Table of band gaps for crystals of four elements

For 11 crystals of four elements, the band gaps were calculated with PBE0 in VASP. The results are listed in the table below. The structures were not relaxed with the method used here but were obtained earlier with rVV10. The mean atomic mass is obtained from the formula alone and is not an outcome of the calculations.

```
crystal      structure  mean atomic mass (u)  band gap (eV)
ScGe2SbTe5        P3m1                   106          1.272
GeSnBi4Te8        C2/m                   146          1.318
Ge4Sn4Te9S3         P1                   100          1.494
Ge2Sn2Te3S3       P2_1                    86          1.523
ScGe2SbSe5        P3m1                    79          1.558
YPbSbI2          P-6m2                   134          1.616
GeSnBi4S8         C2/m                    92          1.657
YPbPI2           P-6m2                   116          1.738
MgGeSn2O4           Pm                    50          2.526
Ge2Sn2TeS5        P2_1                    67          2.614
MgGe2SnO4         Amm2                    44          2.813
```

With some exceptions, the crystals with higher mean atomic masses are those with smaller band gaps. Compare YPbPI2 (mean atomic mass 116 u, band gap 1.738 eV) with Ge2Sn2Te3S3 (mean atomic mass 86 u, band gap 1.523 eV). The mean atomic mass is higher for YPbPI2, but the band gap is larger, contrary to the tendency. The tendency is also broken by YPbSbI2 and Ge4Sn4Te9S3. Although the mean atomic mass of YPbSbI2 is higher, at 134 u against 100 u, its band gap of 1.616 eV is larger than the 1.494 eV of Ge4Sn4Te9S3. The band gap ranges from 1.272 eV for ScGe2SbTe5 to 2.813 eV for MgGe2SnO4. Averaged over the 3 crystals that contain antimony, the band gap is 1.482 eV, compared with 1.960 eV for the rest.